Electron affinity and band gap of films with (11-20) faces

Table lists 10 films with (11-20) faces with electron affinity and band gap, calculated with r2SCAN in the unnamed code. Crystal structures were relaxed with PBE before these calculations.

| crystal | crystal structure | film | electron affinity (eV) | band gap (eV) |
|---|---|---|---|---|
| NaLaSeO(11-20) | R3m | 8.0 Å | 1.97 | 2.9 |
| KBrO3(11-20) | R3m | 15.1 Å | 2.13 | 4.6 |
| LiNbO3(11-20) | R3c | 5.2 Å | 3.34 | 3.7 |
| KSbO3(11-20) | R-3 | 5.5 Å | 3.47 | 3.0 |
| ZrCdSeC(11-20) | P3m1 | 8.0 Å | 3.61 | 1.1 |
| MgZnCdO3(11-20) | P3m1 | 6.3 Å | 3.98 | 1.3 |
| CdHgTeSe(11-20) | P3m1 | 6.8 Å | 4.01 | 1.7 |
| AlBAs2(11-20) | R3m | 9.3 Å | 4.47 | 0.7 |
| CdHgS2(11-20) | P3m1 | 8.4 Å | 4.55 | 1.6 |
| LiGaTe2(11-20) | R3m | 15.4 Å | 4.63 | 0.7 |

- Averaged over the 5 crystals that contain oxygen, the band gap is 3.1 eV. Over the rest it is 1.2 eV.
- Crystals with a larger electron affinity mostly have a smaller band gap.
- Counterexample: electron affinity of LiNbO3(11-20) is larger than that of NaLaSeO(11-20) (3.34 eV, 1.97 eV), yet the band gap of LiNbO3(11-20) is larger (3.7 eV, 2.9 eV).